Below are the Poisson's ratio, volume per atom and elastic constant C44 for 10 crystals of space group P-3m1, calculated with PBEsol as implemented in the unnamed code.

| crystal | Poisson's ratio | volume per atom (Å³) | C44 (GPa) |
|---|---|---|---|
| Hf3C2N | 0.19 | 11.990 | 208.9 |
| Zr2TiN3 | 0.24 | 10.971 | 201.3 |
| ZrVN2 | 0.24 | 10.284 | 177.5 |
| Ba3Zr2HfO9 | 0.25 | 14.533 | 111.5 |
| V3MoC2 | 0.26 | 11.019 | 101.7 |
| Al3Co2 | 0.26 | 13.310 | 81.8 |
| Ge3C | 0.25 | 17.382 | 45.6 |
| MgCdTe2 | 0.38 | 26.600 | 10.3 |
| Na2PdC2 | 0.31 | 17.912 | 9.3 |
| Rb2PdC2 | 0.31 | 25.794 | 5.0 |

- Looking at the elastic constant C44, the extremes are Hf3C2N at 208.9 GPa and Rb2PdC2 at 5.0 GPa.
- Crystals with a higher Poisson's ratio tend to have a lower elastic constant C44, though the trend is not strict.
- The trend breaks for V3MoC2 relative to Ge3C, where a higher Poisson's ratio (0.26 rather than 0.25) comes with an elastic constant C44 that is higher, namely 101.7 GPa rather than 45.6 GPa.
- Taking only the 3 crystals that contain nitrogen, the average elastic constant C44 is 195.9 GPa, compared with 52.2 GPa for those that do not.